What follows are calculated volume per atom and Fermi velocity for 9 crystals that contain molybdenum. I did the calculations in CP2K at the PBE level.

| crystal | structure | volume per atom (Å³) | mean Fermi velocity (×10⁵ m/s) |
|---|---|---|---|
| TaMo | R-3m | 17.416 | 5.6 |
| TiCoAuMo | P4mm | 15.038 | 2.7 |
| NiWMo2 | Cmm2 | 14.715 | 4.5 |
| NbMo3 | P4/mmm | 16.260 | 7.2 |
| MoH | P4_2/mmc | 9.609 | 4.9 |
| CuMo | P4/mmm | 14.063 | 5.6 |
| WMoGeC | P3m1 | 13.179 | 4.3 |
| MoS3 | ReO3 type | 25.727 | 5.2 |
| TiNbMo2 | P2/m | 16.521 | 3.8 |

In this table, Fermi velocity does not follow volume per atom in any consistent direction. Take NbMo3 and TiNbMo2: the volume per atom hardly differs (16.260 Å³ against 16.521 Å³), while the Fermi velocity goes from 7.2 ×10⁵ m/s to 3.8 ×10⁵ m/s. I get the largest volume per atom for MoS3 (25.727 Å³) and the smallest volume per atom for MoH (9.609 Å³).